With r2SCAN in VASP, we calculate the outward shift of the neighbours and density of states near the Fermi level of 15 hafnium vacancies and list them below.

```
crystal    crystal structure                                              defect  mean outward shift of neighbours (Å)  DOS within 0.4 eV of the Fermi level (states/eV per atom)
Hf5N5O2                 C2/m  Hf vacancy (next to 5 N and 1 O), cell of 35 atoms                                  0.16                                                      0.086
Hf4BN3                 Pm-3m          Hf vacancy (next to 6 N), cell of 31 atoms                                  0.13                                                      0.202
Zr2HfCN2                P3m1                        Hf vacancy, cell of 23 atoms                                  0.12                                                      0.172
Hf3CN2                  C2/m          Hf vacancy (site 1 of 4), cell of 23 atoms                                  0.10                                                      0.167
Hf2TiCN2               P-3m1                        Hf vacancy, cell of 23 atoms                                  0.10                                                      0.260
Zr2HfTiN4             P4/mmm                        Hf vacancy, cell of 31 atoms                                  0.08                                                      0.357
Hf4C3N                 Pm-3m          Hf vacancy (next to 6 C), cell of 31 atoms                                  0.08                                                      0.226
Hf2TiC2N                I4mm  Hf vacancy (next to 5 C and 1 N), cell of 29 atoms                                  0.07                                                      0.237
Hf2TaNbN4               P3m1          Hf vacancy (site 2 of 2), cell of 31 atoms                                  0.07                                                      0.283
HfTiVN3                 P3m1                        Hf vacancy, cell of 23 atoms                                  0.05                                                      0.395
Hf4Al3                P6/mmm         Hf vacancy (15-fold site), cell of 27 atoms                                  0.03                                                      0.589
HfBe2                 P6/mmm                        Hf vacancy, cell of 35 atoms                                  0.02                                                      0.503
HfAlNi                 P-62m                        Hf vacancy, cell of 26 atoms                                 −0.06                                                      0.509
Hf2GaSb3               P-4m2                        Hf vacancy, cell of 23 atoms                                 −0.09                                                      0.400
HfTaSi2               P4/mmm                        Hf vacancy, cell of 31 atoms                                 −0.15                                                      0.478
```

Of all entries, the Hf vacancy in Hf5N5O2 shows the largest outward shift of the neighbours (0.16 Å), while the Hf vacancy in HfTaSi2 shows the smallest outward shift of the neighbours (−0.15 Å). Where the density of states near the Fermi level is higher, the outward shift of the neighbours tends to be smaller. The tendency fails for the Hf vacancy in Hf4Al3 against the Hf vacancy in Hf2GaSb3: the density of states near the Fermi level of the Hf vacancy in Hf4Al3 is higher (0.589 states/eV per atom versus 0.400 states/eV per atom), and still its outward shift of the neighbours is larger (0.03 Å versus −0.09 Å). Compare the Hf vacancy in HfTiVN3 and the Hf vacancy in Hf2GaSb3. Their density of states near the Fermi level nearly matches (0.395 states/eV per atom, 0.400 states/eV per atom), while the outward shift of the neighbours clearly differs (0.05 Å, −0.09 Å). The 10 crystals that contain nitrogen have a mean outward shift of the neighbours of 0.10 Å, while the others average −0.05 Å.